Below are the density of states near the Fermi level and Fermi velocity of 11 crystals of space group Cmmm. The values come from PW91 calculations done in FLEUR MaX-R8.1, not from measurement. The relaxation of the structures was carried out with PBEsol, before the calculations reported here. The mean atomic mass is listed for reference and follows from the formula, not from any calculation.

```
crystal  DOS within 0.2 eV of the Fermi level (states/eV per atom)  mean Fermi velocity (×10⁵ m/s)  mean atomic mass (u)
Co2NiPt                                                        1.1                             3.3                 92.91
MnCu3                                                          0.5                             4.4                 61.39
NbRu                                                           1.2                             4.5                 96.99
TiTaGe2                                                        0.5                             4.5                 93.52
MnAu3                                                          0.4                             5.9                161.46
Co2NiPd                                                        1.1                             3.2                 70.74
InCo2Ni                                                        1.5                             1.9                 72.84
MnAg3                                                          0.5                             5.3                 94.64
CoRu                                                           1.5                             3.4                 80.00
NbMo                                                           0.6                             7.9                 94.43
AgW3                                                           0.6                             5.5                164.85
```

The mean atomic mass and the Fermi velocity broadly follow each other in this table: where one is higher, the other is mostly higher. Against the tendency, the Fermi velocity of Co2NiPt is lower than that of MnCu3 (3.3 ×10⁵ m/s against 4.4 ×10⁵ m/s), even though Co2NiPt has the higher mean atomic mass (92.91 u against 61.39 u).

The highest Fermi velocity belongs to NbMo, at 7.9 ×10⁵ m/s. The lowest belongs to InCo2Ni, at 1.9 ×10⁵ m/s. The series MnCu3 4.4 ×10⁵ m/s, MnAg3 5.3 ×10⁵ m/s, MnAu3 5.9 ×10⁵ m/s replaces one element by the next heavier member of its group, and the Fermi velocity grows each time.